# Volumes per atom computed for a set of crystals of space group P4mm

Calculations with r2SCAN in VASP gave the volumes per atom of the 12 crystals of space group P4mm listed here. The mean atomic mass required no calculation. It was determined from the formula of each crystal. Calculations of this kind did not show whether all of these crystals can be made, and some exist only on paper.

```json
[
  {"crystal": "Re3Pb", "volume per atom (Å³)": 18.0, "mean atomic mass (u)": 191.5},
  {"crystal": "CdSn2Pb2Te5", "volume per atom (Å³)": 31.7, "mean atomic mass (u)": 140.2},
  {"crystal": "MgSn2Pb2Te5", "volume per atom (Å³)": 31.6, "mean atomic mass (u)": 131.4},
  {"crystal": "Mn2AlGaPb2", "volume per atom (Å³)": 20.6, "mean atomic mass (u)": 103.5},
  {"crystal": "In5Cu2Sn", "volume per atom (Å³)": 22.0, "mean atomic mass (u)": 102.5},
  {"crystal": "NbRu2Mo", "volume per atom (Å³)": 15.6, "mean atomic mass (u)": 97.7},
  {"crystal": "Ru4SbP", "volume per atom (Å³)": 15.3, "mean atomic mass (u)": 92.8},
  {"crystal": "KIn2SbC", "volume per atom (Å³)": 28.2, "mean atomic mass (u)": 80.5},
  {"crystal": "ZrTaNb2N4", "volume per atom (Å³)": 11.0, "mean atomic mass (u)": 64.3},
  {"crystal": "CaTiPb2O6", "volume per atom (Å³)": 14.1, "mean atomic mass (u)": 59.8},
  {"crystal": "Co2AgPd2Si5", "volume per atom (Å³)": 13.2, "mean atomic mass (u)": 57.9},
  {"crystal": "Al2CuRh", "volume per atom (Å³)": 13.6, "mean atomic mass (u)": 55.1}
]
```

CdSn2Pb2Te5 had the largest volume per atom in the table (31.7 Å³), and ZrTaNb2N4 had the smallest volume per atom (11.0 Å³). As a tendency, the mean atomic mass was higher for crystals with a larger volume per atom. KIn2SbC and Re3Pb did not follow this tendency. KIn2SbC had the larger volume per atom of the two (28.2 Å³ against 18.0 Å³), but its mean atomic mass of 80.5 u was lower than the 191.5 u of Re3Pb.